Calculated effective electron mass, minimum direct gap and effective hole mass for crystals that contain silicon

The effective electron mass, minimum direct gap and effective hole mass shown here for 15 crystals that contain silicon were obtained by calculation, with PBE as the method and SIESTA as the program. The structures used here were not relaxed with the same method. They had been relaxed earlier with PBEsol. Unlike the other columns, the mean atomic mass needs no calculation beyond the chemical formula.

```
crystal             electron mass (mₑ)  mean atomic mass (u)  minimum direct gap (eV)  hole mass (mₑ)
MgCdCu4Si2Se8 (Pm)               0.114                    67                      0.8           0.357
Si2Ge3Sn (I-4m2)                 0.139                    65                      0.3           0.084
HfSiGePbO8 (Imm2)                0.209                    51                      0.6           1.672
Si9Ge (I-4m2)                    0.266                    33                      0.5           0.208
SnSiO4 (Cmmm)                    0.286                    35                      2.0           1.384
HfSiGeSnO8 (Imm2)                0.298                    44                      1.8           1.564
Si7GeC8 (P3m1)                   0.362                    23                      3.3           0.631
ZrHfSiGeO8 (Imm2)                0.426                    42                      1.4           1.665
Si3SnO8 (P2/m)                   0.441                    28                      2.9           1.353
SnSiO4 (P2)                      0.468                    35                      2.1           4.746
CaLi2SiO4 (I-42m)                0.492                    18                      6.0           2.181
HfTiSiGeO8 (Imm2)                0.582                    38                      1.4           1.700
Si2SnO6 (C2)                     0.644                    30                      3.6           3.024
HfSi4C5 (P3m1)                   0.953                    35                      1.4           0.715
HfSiO4 (P2_1)                    1.185                    45                      2.8           1.740
```

As a rule, though not a strict one, the crystals with a larger minimum direct gap are those with a lower mean atomic mass. HfSiO4 does not fit this tendency: its minimum direct gap is larger than that of Si9Ge (2.8 eV against 0.5 eV), yet its mean atomic mass is higher (45 u against 33 u). The 7 crystals that contain germanium have a mean minimum direct gap of 1.3 eV, the others one of 2.7 eV. The minimum direct gap spans from 0.3 eV for Si2Ge3Sn up to 6.0 eV for CaLi2SiO4.